Calculated values: defect formation energy and density of states near the Fermi level of point defects in crystals that contain potassium

All values below are calculated results, not measurements: defect formation energy and density of states near the Fermi level of 8 point defects in crystals that contain potassium, obtained with PBEsol using VASP.

```
crystal	crystal structure	defect	defect formation energy (eV)	DOS within 0.4 eV of the Fermi level (states/eV per atom)
KSrNbPO6	F-43m	H interstitial, cell of 41 atoms	1.68	0.315
K2Mg3Ga3	R3m	Mg vacancy (next to 4 Ga and 4 K), cell of 31 atoms	-1.07	0.333
KCu4Se3	P4/mmm	N interstitial, cell of 33 atoms	1.91	0.387
KCu4S3	P4/mmm	K vacancy, cell of 31 atoms	2.38	0.557
KBaNa4	P-6m2	Ba vacancy, cell of 35 atoms	0.56	0.724
K	fcc	K vacancy, cell of 26 atoms	0.31	0.758
KNi2Se2	I4/mmm	Ni-on-Se antisite, cell of 25 atoms	3.39	1.041
Rb2K3Ba3	Pmma	Rb vacancy (14-fold site), cell of 31 atoms	0.40	1.224
```

In this set, density of states near the Fermi level does not follow defect formation energy in any clear way. Defect formation energy ranges from -1.07 eV for the Mg vacancy in K2Mg3Ga3 to 3.39 eV for the Ni-on-Se antisite in KNi2Se2. All defects are neutral. Energies refer to atoms exchanged with the pure elements.